Calculated maximum atomic spin moment, change in volume per atom and maximum gap near the Fermi level of 13 chromium-doped crystals are given below. Method: r2SCAN. Program: VASP 6.6.1.

| crystal | crystal structure | defect | max. spin moment of an atom (μB) | change in volume (%) | max. gap near the Fermi level (eV) |
|---|---|---|---|---|---|
| KLaO2 | R-3m | Cr-doped, cell of 28 atoms | 2.90 | −5.110 | 2.82 |
| Cd2GeSn2O8 | C2/m | Cr-doped, cell of 26 atoms | 2.10 | −2.941 | 0.56 |
| Cs2SnCl6 | Fm-3m | Cr-doped, cell of 36 atoms | 2.31 | −1.537 | 2.75 |
| LiNbO3 | R3c | Cr-doped, cell of 40 atoms | 1.02 | −1.281 | 1.29 |
| MgRh2O4 | spinel | Cr-doped, cell of 28 atoms | 2.86 | −0.995 | 1.54 |
| Hf3N4 | I-43d | Cr-doped, cell of 28 atoms | 2.25 | −0.594 | 0.57 |
| KVH3 | cubic perovskite | Cr-doped, cell of 40 atoms | 3.79 | 0.052 | 0.83 |
| Si3Ge2SnN8 | Pm | Cr-doped, cell of 28 atoms | 1.90 | 0.438 | 1.26 |
| Sr2MnO4 | I4/mmm | Cr-doped, cell of 28 atoms | 2.74 | 0.485 | 0.35 |
| NiCO3 | R-3c | Cr-doped, cell of 40 atoms | 3.44 | 1.224 | 2.24 |
| Cu2ZnSnSe4 | I-4 | Cr-doped, cell of 32 atoms | 4.02 | 1.506 | 0.31 |
| Si3N4 | P6_3/m | Cr-doped, cell of 28 atoms | 1.89 | 1.762 | 1.30 |
| Al2SiO5 | Pnma | Cr-doped, cell of 32 atoms | 1.84 | 1.796 | 1.97 |

The largest maximum atomic spin moment belongs to Cr-doped Cu2ZnSnSe4, at 4.02 μB. The smallest belongs to Cr-doped LiNbO3, at 1.02 μB. No clear connection between maximum gap near the Fermi level and maximum atomic spin moment is apparent here. Mean maximum atomic spin moment: 1.88 μB for the 3 crystals that contain silicon, 2.74 μB for the rest.